### Minimum direct gap, ionisation energy and layer spacing for sheets that contain sulfur

This table holds calculated minimum direct gap, ionisation energy and layer spacing of 9 sheets that contain sulfur. Method: rVV10, program: VASP.

```
crystal                         form  minimum direct gap (eV)  ionisation energy (eV)  layer spacing (Å)
SiS2     parallel, S over a deeper S                      1.9                    6.58               5.85
HfS2                        3 layers                      1.9                    6.52               5.86
ZrS3                        2 layers                      1.2                    6.14               9.00
Hf2SeS3                     3 layers                      0.9                    6.12               5.97
MoSeS                       2 layers                      1.5                    5.93               6.58
TiS3                        3 layers                      0.3                    5.54               8.82
WMoTe3S                     2 layers                      1.0                    5.23               7.18
SiS                         2 layers                      0.3                    5.03               6.74
SbS2                        4 layers                      1.0                    4.94               5.25
```

The ionisation energy and the minimum direct gap tend to rise together: a higher ionisation energy mostly comes with a larger minimum direct gap. TiS3 does not fit this trend. Its ionisation energy is higher than that of SbS2 (5.54 eV against 4.94 eV), yet its minimum direct gap is smaller (0.3 eV against 1.0 eV).